### Table of elastic constant C11, longitudinal speed of sound and minimum direct gap for crystals of three elements

For 11 crystals of three elements, the elastic constant C11, longitudinal speed of sound and minimum direct gap given below were calculated with PW91 using VASP.

| crystal | C11 (GPa) | longitudinal speed of sound (km/s) | minimum direct gap (eV) |
|---|---|---|---|
| AlB2N3 (I-4m2) | 652 | 13.164 | 3.62 |
| TiNiGe (half-Heusler) | 237 | 6.235 | 1.31 |
| TiNiSn (half-Heusler) | 218 | 5.480 | 1.13 |
| HfPtGe (half-Heusler) | 206 | 4.287 | 1.06 |
| ZrPtGe (half-Heusler) | 201 | 4.731 | 1.71 |
| AlGa2As3 (I-4m2) | 126 | 5.076 | 0.63 |
| Li3AuO (Pm-3m) | 83 | 3.932 | 1.06 |
| Na3AuO (Pm-3m) | 63 | 3.524 | 1.04 |
| KCdCl3 (cubic perovskite) | 57 | 4.022 | 2.40 |
| RbCdCl3 (cubic perovskite) | 56 | 3.756 | 2.30 |
| CsCdCl3 (cubic perovskite) | 54 | 3.571 | 2.12 |

In most pairs of crystals, the one whose elastic constant C11 is higher also has the higher longitudinal speed of sound. One departure from the trend concerns HfPtGe and AlGa2As3. The elastic constant C11 is 206 GPa for HfPtGe and 126 GPa for AlGa2As3, while the longitudinal speed of sound is 4.287 km/s and 5.076 km/s respectively, so the longitudinal speed of sound of HfPtGe is lower. The elastic constant C11 decreases steadily down the group in the series KCdCl3 57 GPa, RbCdCl3 56 GPa, CsCdCl3 54 GPa.